Computed band gaps for crystals that contain phosphorus

Below are band gaps of 13 crystals that contain phosphorus, calculated with TASK using GPAW 26.7.0. Geometries come from an earlier relaxation with PBE. The mean atomic mass column is taken from the formula, not calculated.

| crystal | mean atomic mass (u) | band gap (eV) |
|---|---|---|
| Ga4As3P (P3m1) | 66.8 | 1.51 |
| InP (wurtzite) | 72.9 | 1.67 |
| GaInAsP (P-4m2) | 72.6 | 1.27 |
| Al2GaAsP2 (P3m1) | 43.4 | 2.13 |
| GaInSbP (Pmm2) | 84.3 | 0.34 |
| BP (zinc blende) | 20.9 | 1.50 |
| GaAlP2 (R3m) | 39.7 | 2.49 |
| AlGa2InP4 (P-42m) | 50.6 | 2.25 |
| Ga2AsP (P-4m2) | 61.3 | 2.01 |
| Ga4As3P (P-43m) | 66.8 | 1.62 |
| GaInAsP (Cm) | 72.6 | 1.19 |
| AlGaIn2As2P2 (Pm) | 67.3 | 1.50 |
| Ga7Sb3P4 (Cm) | 69.8 | 1.03 |

At 2.49 eV, the band gap of GaAlP2 is the largest here. The band gap of GaInSbP, 0.34 eV, is the smallest. A larger band gap usually goes with a lower mean atomic mass. One exception is Ga2AsP. Its band gap is larger than that of BP (2.01 eV vs 1.50 eV), but its mean atomic mass is higher (61.3 u vs 20.9 u). For the 4 entries that contain aluminium, the band gap averages 2.09 eV. The remaining ones average 1.35 eV.